# Computed effective hole mass, effective electron mass and band gap of crystals that contain indium

Below are the effective hole mass, effective electron mass and band gap of 6 crystals that contain indium. None of these numbers are measured. They come from RPBE calculations done in SIESTA. All structures used here come from an earlier relaxation with PBEsol. The mean atomic mass is listed for reference. It is fixed by the formula rather than computed.

\begin{tabular}{lrrrrr}
\hline
crystal & structure & hole mass (mₑ) & electron mass (mₑ) & mean atomic mass (u) & band gap (eV) \\
\hline
In3BiO6 & R3 & 2.40 & 0.86 & 65 & 1.9 \\
AlGa2In2P5 & R3m & 0.25 & 0.13 & 55 & 1.1 \\
AlGa2In2N5 & R3m & 0.35 & 0.11 & 47 & 0.7 \\
AlGaInN3 & Cm & 0.49 & 0.18 & 42 & 1.4 \\
Al2Ga3InN6 & Cm & 0.62 & 0.20 & 38 & 2.0 \\
Sc2Al3In3O12 & R3 & 3.53 & 0.35 & 35 & 3.3 \\
\hline
\end{tabular}

In3BiO6 has the largest effective electron mass, at 0.86 mₑ, while AlGa2In2N5 has the smallest, at 0.11 mₑ. On the whole, the effective hole mass rises along with the effective electron mass: where the effective electron mass is larger, the effective hole mass is usually larger too.

An example that does not fit is In3BiO6 against Sc2Al3In3O12: 0.86 mₑ against 0.35 mₑ in effective electron mass, but 2.40 mₑ against 3.53 mₑ in effective hole mass, so the effective hole mass of In3BiO6 is smaller. Averaged over the 3 entries that contain nitrogen, the effective electron mass is 0.16 mₑ, compared with 0.45 mₑ for the remaining ones.